Computed volume per atom and density for crystals that contain palladium

For 9 crystals that contain palladium, the volume per atom and density were calculated with HSE06, using the unnamed code. The results are given in the following table. Unlike the other columns, the mean atomic mass was derived from the formula of each crystal rather than calculated.

| crystal | structure | volume per atom (Å³) | density (g/cm³) | mean atomic mass (u) |
|---|---|---|---|---|
| AlCuPd2 | I4/mmm | 13.7 | 9.2 | 76 |
| PdRu | WC type | 13.9 | 12.4 | 104 |
| PdRu | P-6m2 | 14.0 | 12.3 | 104 |
| PdRu | P-3m1 | 14.0 | 12.3 | 104 |
| FePd3 | P4/mmm | 14.5 | 10.7 | 94 |
| NiPdGe2 | P2_1/m | 14.6 | 8.8 | 78 |
| InPd5 | P-62m | 15.7 | 11.4 | 108 |
| CuAuPd4Sn2 | Pmmm | 16.2 | 11.8 | 115 |
| PdTe | NiAs type | 21.4 | 9.1 | 117 |

The volume per atom and the mean atomic mass tended to rise together: where the volume per atom was larger, the mean atomic mass was usually higher as well. A comparison of NiPdGe2 and PdRu (WC type) gave a contrary result: NiPdGe2 had a larger volume per atom (14.6 Å³, against 13.9 Å³ for PdRu (WC type)), but its mean atomic mass was lower (78 u, against 104 u). A similar volume per atom did not imply a similar mean atomic mass: AlCuPd2 and PdRu (WC type), with 13.7 Å³ and 13.9 Å³, had a mean atomic mass of 76 u and 104 u respectively.